**Progress table: maximum shift of a host atom and outward shift of the neighbours of platinum vacancies in crystals that contain platinum**

In this round I calculated maximum shift of a host atom and outward shift of the neighbours for 9 platinum vacancies in crystals that contain platinum using VASP 6.6.1 with PBEsol, and I list the values here.

\begin{tabular}{lrrrr}
\hline
crystal & crystal structure & defect & max. shift of a host atom (Å) & mean outward shift of neighbours (Å) \\
\hline
PtIr7 & Cmmm & Pt vacancy, cell of 31 atoms & 0.067 & -0.05 \\
PtSb2 & Pa-3 & Pt vacancy, cell of 23 atoms & 0.144 & -0.12 \\
YInPt & P-62m & Pt vacancy (next to 3 In and 6 Y), cell of 26 atoms & 0.061 & 0.02 \\
PdPtTe4 & P2\_1/c & Pt vacancy, cell of 23 atoms & 0.095 & -0.06 \\
Cr3Pt & Pm-3n & Pt vacancy, cell of 31 atoms & 0.154 & -0.15 \\
Fe6CoPt & P4/mmm & Pt vacancy, cell of 31 atoms & 0.148 & -0.15 \\
TiPt3 & Cmmm & Pt vacancy (site 1 of 2), −0.5\% biaxial strain in the (110) plane, cell of 31 atoms & 0.076 & -0.05 \\
PtRu3 & Cu3Au type & Pt vacancy, cell of 31 atoms & 0.039 & -0.04 \\
Al3Pt2 & P-3m1 & Pt vacancy, cell of 44 atoms & 0.086 & -0.02 \\
\hline
\end{tabular}

On the whole, a smaller maximum shift of a host atom is mostly found in the crystals whose outward shift of the neighbours is larger. The trend fails for the Pt vacancy in Al3Pt2 and the Pt vacancy in PtIr7. The Pt vacancy in Al3Pt2 leads in outward shift of the neighbours, -0.02 Å to -0.05 Å, and yet its maximum shift of a host atom of 0.086 Å is larger than the 0.067 Å of the Pt vacancy in PtIr7.